# Outward shift of the neighbours and maximum shift of a host atom of point defects in crystals that contain zinc

Calculation setup: Stillinger-Weber, code LAMMPS 22 Jul 2025. The table gives outward shift of the neighbours and maximum shift of a host atom for 10 point defects in crystals that contain zinc.

| crystal | crystal structure | defect | mean outward shift of neighbours (Å) | max. shift of a host atom (Å) |
|---|---|---|---|---|
| Zn2Cd2TeSe2S | P3m1 | Cd-on-Te antisite, cell of 32 atoms | 0.0 | 0.043 |
| ZnCd5Se4S2 | P3m1 | Se-on-S antisite (site 1 of 2), cell of 36 atoms | 0.1 | 0.063 |
| ZnS | R3m | S vacancy (site 4 of 7), cell of 41 atoms | -0.1 | 0.069 |
| Zn4Te2SeS | P-42m | S-on-Se antisite, cell of 32 atoms | -0.1 | 0.077 |
| ZnCd5Se5S | Pm | Zn-on-Cd antisite (site 5 of 5), cell of 24 atoms | -0.1 | 0.115 |
| Zn2Cd5Se6S | R3m | Cd-on-Zn antisite (site 2 of 2), cell of 42 atoms | 0.1 | 0.133 |
| ZnCd2HgTe4 | P3m1 | Hg-on-Zn antisite, cell of 32 atoms | 0.1 | 0.133 |
| ZnCd2S3 | Cmc2_1 | Cd-on-Zn antisite, cell of 24 atoms | 0.1 | 0.144 |
| Zn2TeS | R3m | Te vacancy, cell of 27 atoms | -0.1 | 0.197 |
| Zn3HgS4 | P-4m2 | Hg vacancy, +1.2% biaxial strain in the (001) plane, cell of 31 atoms | -0.5 | 0.486 |

Sorted by outward shift of the neighbours, the maximum shift of a host atom values are scattered without a clear pattern. For the 5 entries that contain selenium, the average maximum shift of a host atom comes to 0.086 Å, and for the remainder to 0.206 Å. The largest maximum shift of a host atom in the table belongs to the Hg vacancy in Zn3HgS4 (0.486 Å), the smallest to the Cd-on-Te antisite in Zn2Cd2TeSe2S (0.043 Å).